### Maximum gap near the Fermi level and defect formation energy of point defects in crystals that contain indium: calculated values

Listed below are 11 point defects in crystals that contain indium with their maximum gap near the Fermi level and defect formation energy. These are calculated values, obtained with PBE+D3(BJ) in Quantum ESPRESSO.

| crystal | crystal structure | defect | max. gap near the Fermi level (eV) | defect formation energy (eV) |
|---|---|---|---|---|
| GaInSeS | P-6m2 | Ga vacancy, cell of 31 atoms | 0.48 | 2.888 |
| Ga3InS4 | P3m1 | Ga vacancy (site 1 of 3), cell of 31 atoms | 0.75 | 2.639 |
| In2SeS | Cm | In vacancy (site 1 of 6), cell of 35 atoms | 0.68 | 2.513 |
| GaInTeSe | P-6m2 | Se vacancy, cell of 31 atoms | 0.24 | 2.465 |
| Ga3InSe3S | P3m1 | Ga vacancy (next to 1 Ga and 3 Se), cell of 31 atoms | 0.72 | 2.325 |
| GaIn3Se4 | P3m1 | In vacancy (site 2 of 3), cell of 31 atoms | 0.45 | 2.206 |
| Ga3In5Se5S3 | Cm | Se-on-In antisite (site 5 of 5), cell of 32 atoms | 0.34 | 2.100 |
| GaIn3Se3S | P3m1 | Se vacancy (site 1 of 3), cell of 31 atoms | 0.47 | 2.058 |
| InS | R3m | In vacancy (site 2 of 2), cell of 27 atoms | 0.96 | 1.611 |
| ZnIn2S4 | R3m | S vacancy (next to 4 In), cell of 27 atoms | 0.80 | 1.595 |
| Ga2In2SeS3 | P3m1 | S-on-Se antisite, +1.5% biaxial strain in the (0001) plane, cell of 32 atoms | 0.61 | -0.353 |

The defect formation energy does not follow the maximum gap near the Fermi level in any clear way here. The defect formation energy ranges from -0.353 eV for the S-on-Se antisite in Ga2In2SeS3 to 2.888 eV for the Ga vacancy in GaInSeS.

I have treated the defects as neutral, and the energies are stated relative to the pure elements, with which atoms are exchanged.